### Table of band gap, layer spacing and density of states near the Fermi level for sheets that contain iodine

The band gap, layer spacing and density of states near the Fermi level given here for 6 sheets that contain iodine come from LDA calculations in SIESTA.

| crystal | form | band gap (eV) | layer spacing (Å) | DOS within 0.2 eV of the Fermi level (states/eV per atom) |
|---|---|---|---|---|
| CrPI | turned 180°, P over a hollow | 0.000 | 5.75 | 0.6 |
| NbWI2N2 | 2 layers | 0.000 | 5.89 | 0.4 |
| YCI | 2 layers | 0.000 | 10.24 | 0.3 |
| FeI2 | 2 layers | 0.000 | 6.57 | 1.2 |
| Y2C2IBr | 2 layers | 0.000 | 9.93 | 0.3 |
| ScPd5I2 | 2 layers | 0.000 | 9.81 | 0.5 |

As a rule, the layer spacing is smaller where the density of states near the Fermi level is higher. FeI2 and CrPI run against the tendency. FeI2 has the higher density of states near the Fermi level, 1.2 states/eV per atom against 0.6 states/eV per atom, yet the larger layer spacing, 6.57 Å against 5.75 Å. YCI has the largest layer spacing in the table (10.24 Å), CrPI the smallest layer spacing (5.75 Å).